None of the numbers below were measured. The formation energy, band gap on the k-point mesh, maximum atomic spin moment and volume per atom of these 10 crystals of space group Cmc2_1 were calculated with PBE+U in VASP. A gap below 0.1 eV counts as zero.

| crystal | formation energy (eV/atom) | gap on the k-point mesh (eV) | max. spin moment of an atom (μB) | volume per atom (Å³) |
|---|---|---|---|---|
| Ba2GdInSe5 | -1.903 | 1.10 | 6.9 | 31.03 |
| Mn3Al2InO9 | -2.320 | 1.19 | 3.8 | 10.76 |
| V3Ag2PtO8 | -1.587 | 0.00 | 1.9 | 11.99 |
| Li2VMn3O8 | -2.180 | 0.57 | 3.9 | 10.32 |
| Cr2Pb3O7 | -1.765 | 0.59 | 2.9 | 14.41 |
| SrFeF4 | -3.382 | 3.41 | 3.8 | 14.95 |
| Li2Cr3WO8 | -2.345 | 2.27 | 2.9 | 10.56 |
| Ni2SiO5 | -1.667 | 0.00 | 1.5 | 11.71 |
| Lu3CrO6 | -3.585 | 1.89 | 2.9 | 12.47 |
| SrCrCo4O7 | -1.764 | 0.68 | 2.9 | 12.31 |

- No crystal in the table exceeds the formation energy of V3Ag2PtO8, at -1.587 eV/atom, and none falls below that of Lu3CrO6, at -3.585 eV/atom.
- There is a clear tendency here for a higher formation energy to come with a smaller band gap on the k-point mesh.
- The trend does not hold for SrCrCo4O7 and Li2VMn3O8. With -1.764 eV/atom against -2.180 eV/atom, SrCrCo4O7 is the one whose formation energy is higher, but its band gap on the k-point mesh is larger (0.68 eV against 0.57 eV).